This log entry collects the isotopically pure lattice thermal conductivity at 300 K, minimum direct gap and volume per atom of 7 crystals that contain magnesium, calculated at the PBEsol level in VASP.

```
crystal,structure,"lattice thermal conductivity at 300 K, single isotopes (W/(m K))",minimum direct gap (eV),volume per atom (Å³)
MgBe2N2,P-3m1,42,5.045,7.58
Mg2NF,I4_1/amd,15,2.266,10.95
MgZn2Te3,Cmc2_1,7,1.517,29.69
BaMg2Sb2,P-3m1,6,1.522,31.65
Mg2CdO3,I4/mmm,6,2.478,10.88
MgTe,rock salt,6,2.248,25.76
MgCdTe2,Pmc2_1,4,1.480,33.82
```

MgBe2N2 has the largest minimum direct gap of the set, 5.045 eV, while the smallest minimum direct gap is that of MgCdTe2, 1.480 eV. Crystals with a larger minimum direct gap tend to have a smaller volume per atom, though not in every case. Not every pair follows the tendency. The minimum direct gap of BaMg2Sb2 is larger than that of MgZn2Te3 (1.522 eV versus 1.517 eV), while its volume per atom of 31.65 Å³ is larger than the 29.69 Å³ of MgZn2Te3. Among the 3 crystals that contain tellurium, the mean minimum direct gap comes to 1.748 eV, while the others have a mean of 2.828 eV. Mg2NF and MgTe have nearly the same minimum direct gap (2.266 eV and 2.248 eV), but their volume per atom differs clearly: 10.95 Å³ against 25.76 Å³.